### Minimum optical phonon frequency, elastic constant C13 and density in a set of crystals that contain tantalum

The table below lists the minimum optical phonon frequency, elastic constant C13 and density of 13 crystals that contain tantalum, as calculated with PET-MAD-S 1.6 in UPET 0.3.1.

```
crystal   structure  min. optical phonon at Γ (cm⁻¹)  C13 (GPa)  density (g/cm³)
Ta3W4            R3                           106.18      137.4           18.126
Ta2C      CdI2 type                           109.44      156.2           14.971
TaRu2        P6_422                           −37.75      158.9           13.807
TaAg2        P6_422                           −75.24      100.7           12.680
TaNbN2        P-3m1                            99.45       91.6           11.766
TiTaRu2      P4/mmm                           126.04      121.0           11.727
TaMoC2        P-6m2                           149.27      112.3           11.380
Ti2TaMo3     P4/mmm                            71.86      131.6            9.620
TaNb6C7       P-6m2                            23.71       72.1            8.367
Ta2Nb3P5       R-3m                            49.61      124.7            8.041
K2TaSbO6     P4/mmm                            36.18       64.5            6.272
TaSF2        P4/mmm                           150.87       23.6            5.393
TaSi4C5        P3m1                            95.42       84.3            5.288
```

- Of all the entries, TaSF2 shows the highest minimum optical phonon frequency (150.87 cm⁻¹) and TaAg2 the lowest (−75.24 cm⁻¹).
- Within this set, the elastic constant C13 does not follow the minimum optical phonon frequency in any recognizable way.
- TaMoC2 and TaSF2 have nearly the same minimum optical phonon frequency, 149.27 cm⁻¹ and 150.87 cm⁻¹, yet their elastic constants C13 differ clearly, at 112.3 GPa and 23.6 GPa.

Imaginary frequencies are listed in the table as negative numbers by convention, and their presence shows that the structure, as considered here, is not stable.